The table below lists the change in volume per atom and distance to the site's neighbours of 15 point defects in crystals that contain nitrogen, all calculated with r2SCAN in VASP 6.6.1.

```
crystal  crystal structure                      defect  change in volume (%)  mean distance to neighbours (Å)
YN               rock salt                      25% Zr                -5.421                             2.40
Nb4C3N               P-6m2                       25% W                -2.647                             2.21
KNO3                   R3m  Sr-doped, cell of 35 atoms                -1.659                             2.66
Al6GaN7                R3m                    4.17% Si                -0.409                             1.79
Zr2N                rutile                     12.5% O                -0.146                             2.29
GaN            zinc blende  Mn-doped, cell of 32 atoms                 0.355                             1.98
TaWN2                 Pmm2                     16.7% C                 0.376                             2.20
ScN              rock salt   C-doped, cell of 32 atoms                 0.749                             2.28
TaNbVN3               Amm2                     16.7% C                 0.798                             2.17
WMoN2               Pmc2_1                      25% Ta                 0.841                             2.19
InAlN2              Pna2_1                     12.5% O                 1.489                             1.85
HfTi3N2             Pmn2_1                       25% C                 1.541                             2.15
Hf3CN2               P-3m1   B-doped, cell of 24 atoms                 1.725                             2.29
AcN               wurtzite                    16.7% Si                 8.268                             3.01
TaNbN2               P-3m1                       25% S                 9.820                             2.51
```

Looking at distance to the site's neighbours alone, AcN with 16.7% Si leads with 3.01 Å, and Al6GaN7 with 4.17% Si trails with 1.79 Å. In this table, distance to the site's neighbours and change in volume per atom show no clear relation to each other.